# Mean nearest-neighbour distance and lattice parameter b of crystals of space group P2/c that contain oxygen

For 9 crystals of space group P2/c that contain oxygen, the table reports the mean nearest-neighbour distance and lattice parameter b, computed at the PBE level in GPAW.

```
crystal  mean nearest-neighbour distance (Å)   b (Å)
SiGeO4                                  1.81  5.2559
NiWO4                                   1.89  5.7084
GeSnO4                                  1.93  5.5933
HfTiO4                                  1.97  5.5328
YNbO4                                   1.97  5.4742
LuTaO4                                  1.99  5.7777
LaNbO4                                  2.00  5.7573
Na3SbO4                                 2.13  6.6701
Na3BiO4                                 2.22  6.7845
```

Na3BiO4 shows the largest lattice parameter b in the set, 6.7845 Å, while SiGeO4 shows the smallest, 5.2559 Å. The lattice parameter b and the mean nearest-neighbour distance broadly increase together: where the lattice parameter b is larger, the mean nearest-neighbour distance is usually larger. NiWO4 and YNbO4 run against the tendency: with a lattice parameter b of 5.7084 Å against 5.4742 Å, NiWO4 has the larger lattice parameter b, whereas its mean nearest-neighbour distance, 1.89 Å against 1.97 Å, is smaller.